## Table of surface energy, minimum direct gap and ionisation energy for films with (0001) faces

The following table gives surface energy, minimum direct gap and ionisation energy for 14 films with (0001) faces. Each value is a calculated one. The method is PBEsol, and the program is GPAW.

```
crystal         crystal structure    film  surface energy (J/m²)  minimum direct gap (eV)  ionisation energy (eV)
CO2(0001)                  P3_221   7.7 Å                  −0.78                     5.54                     9.2
K3Sb(0001)               P6_3/mmc  21.4 Å                   0.20                     0.53                     2.4
Te(0001)                   P3_121  11.9 Å                   0.33                     0.52                     5.2
Na3P(0001)               P6_3/mmc   8.8 Å                   0.35                     0.52                     2.7
LuF3(0001)                  P-3c1   6.8 Å                   0.53                     6.83                     8.8
Bi2O3(0001)                  R-3c   9.2 Å                   0.57                     1.98                     3.7
CaMg2Sb2(0001)              P-3m1   7.5 Å                   0.59                     1.64                     4.0
GeO2(0001)                 P3_221  19.0 Å                   0.63                     3.54                     8.4
Mg2Pt3O8(0001)               R-3m  14.5 Å                   0.70                     1.31                     6.7
Mg3P2(0001)                 P-3m1  13.0 Å                   0.75                     1.90                     3.9
CaSnO3(0001)                  R-3  15.2 Å                   0.86                     3.21                     4.4
TlMo3Te3(0001)             P6_3/m   9.1 Å                   0.92                     0.17                     4.5
Ga2O3(0001)                  R-3c   4.5 Å                   1.77                     2.47                     6.3
SiO2(0001)                 P3_121   7.3 Å                   2.33                     3.68                     8.5
```

In this table, the minimum direct gap of LuF3(0001) is the largest, at 6.83 eV. That of TlMo3Te3(0001) is the smallest, at 0.17 eV. The minimum direct gap tends to follow the ionisation energy. When the ionisation energy is higher, the minimum direct gap is mostly larger. Te(0001) and Bi2O3(0001) go against this trend. Te(0001) has the higher ionisation energy of the two, 5.2 eV against 3.7 eV. Yet its minimum direct gap is smaller: 0.52 eV against 1.98 eV.